# Calculated effective hole mass and minimum direct gap for crystals that contain aluminium

Here are 6 crystals that contain aluminium. The columns show effective hole mass and minimum direct gap. These are calculated values. The method is PBEsol+D3(BJ)-ATM, and the program is the unnamed code.

```json
[
  {"crystal": "Al3AsP2", "structure": "P3m1", "hole mass (mₑ)": 0.31, "minimum direct gap (eV)": 2.4},
  {"crystal": "Al2AsP", "structure": "P3m1", "hole mass (mₑ)": 0.36, "minimum direct gap (eV)": 1.9},
  {"crystal": "YAlO3", "structure": "cubic perovskite", "hole mass (mₑ)": 0.72, "minimum direct gap (eV)": 3.4},
  {"crystal": "AlGaIn2S6", "structure": "P-6m2", "hole mass (mₑ)": 0.79, "minimum direct gap (eV)": 0.5},
  {"crystal": "YAlO3", "structure": "Imma", "hole mass (mₑ)": 0.96, "minimum direct gap (eV)": 4.4},
  {"crystal": "AlGaIn2O6", "structure": "P-6m2", "hole mass (mₑ)": 1.82, "minimum direct gap (eV)": 2.2}
]
```

The top value of the effective hole mass belongs to AlGaIn2O6: 1.82 mₑ. The bottom value belongs to Al3AsP2: 0.31 mₑ. Compare the effective hole mass with the minimum direct gap. No clear pattern appears.